### Computed maximum shift of a host atom and outward shift of the neighbours of point defects in crystals that contain tellurium

We computed maximum shift of a host atom and outward shift of the neighbours with rev-vdW-DF2 in Quantum ESPRESSO 7.5 for 11 point defects in crystals that contain tellurium, and the table gives the results.

| crystal | crystal structure | defect | max. shift of a host atom (Å) | mean outward shift of neighbours (Å) |
|---|---|---|---|---|
| WMo3Te8 | P-6m2 | Te vacancy (site 4 of 4), cell of 35 atoms | 0.3 | −0.24 |
| WMoTe4 | P-6m2 | Te vacancy (next to 3 W), cell of 23 atoms | 0.3 | −0.21 |
| W2Te2SeS | P3m1 | Te vacancy (site 2 of 2), cell of 23 atoms | 0.2 | −0.14 |
| TaWTeS3 | P3m1 | S vacancy (site 2 of 3), cell of 23 atoms | 0.1 | −0.06 |
| Ge2Sb2Te5 | P-3m1 | Ge-on-Sb antisite, cell of 36 atoms | 0.2 | −0.06 |
| TiWTe2Se2 | P-6m2 | Se-on-Te antisite, cell of 24 atoms | 0.1 | −0.05 |
| GeBiSbTe4 | R3m | Te-on-Bi antisite, cell of 28 atoms | 0.1 | 0.00 |
| WMoTe3Se | P3m1 | W-on-Mo antisite, cell of 24 atoms | 0.0 | 0.00 |
| MoTeSe | P-6m2 | Te-on-Se antisite, cell of 24 atoms | 0.1 | 0.05 |
| Mo2Te3Se | P3m1 | Se-on-Mo antisite (next to 3 Se and 3 Te), cell of 24 atoms | 0.3 | 0.18 |
| Hf2TeSeS2 | Pm | S vacancy (site 1 of 2), cell of 23 atoms | 0.4 | 0.37 |

The largest outward shift of the neighbours in the table belongs to the S vacancy in Hf2TeSeS2 (0.37 Å), the smallest to the Te vacancy in WMo3Te8 (−0.24 Å). The maximum shift of a host atom and the outward shift of the neighbours appear to vary independently across this table. Taking the 6 crystals that contain tungsten on their own gives a mean outward shift of the neighbours of −0.12 Å, against 0.11 Å for the others.